**Crystals that contain tin: density, volume per atom and density of states near the Fermi level**

Calculations with GFN1-xTB in tblite gave the density, volume per atom and density of states near the Fermi level of 10 crystals that contain tin. The table shows the results.

```
crystal,density (g/cm³),volume per atom (Å³),DOS within 0.2 eV of the Fermi level (states/eV per atom)
SnC7 (P3m1),5.63,7.5,0.28
Si3SnC4 (Cm),4.44,11.7,0.25
Si3Ge3SnC (Cm),4.42,20.3,0.12
Ge7Sn (R3),5.73,22.7,0.34
Si7Sn (P3m1),2.84,23.0,0.09
Si4Ge5Sn (R3m),4.11,24.0,0.07
Si2Ge5Sn (R3m),4.53,24.6,0.06
SiGe6Sn (R3m),4.83,25.0,0.05
Ge7Sn (P-43m),5.17,25.2,0.04
Ge7Sn (R3m),5.15,25.3,0.05
```

In this table, the density of states near the Fermi level of Ge7Sn (R3) is the highest, at 0.34 states/eV per atom. That of Ge7Sn (P-43m) is the lowest, at 0.04 states/eV per atom. There is an inverse trend between the density of states near the Fermi level and the volume per atom. Crystals with a higher density of states near the Fermi level mostly show a smaller volume per atom. Ge7Sn (R3) and Si3SnC4 break the pattern. The density of states near the Fermi level is 0.34 states/eV per atom for Ge7Sn (R3) and 0.25 states/eV per atom for Si3SnC4. The volume per atom is 22.7 Å³ for Ge7Sn (R3) and 11.7 Å³ for Si3SnC4, so that of Ge7Sn (R3) is larger. The 3 crystals that contain carbon have a mean density of states near the Fermi level of 0.22 states/eV per atom. The others have a mean of 0.10 states/eV per atom.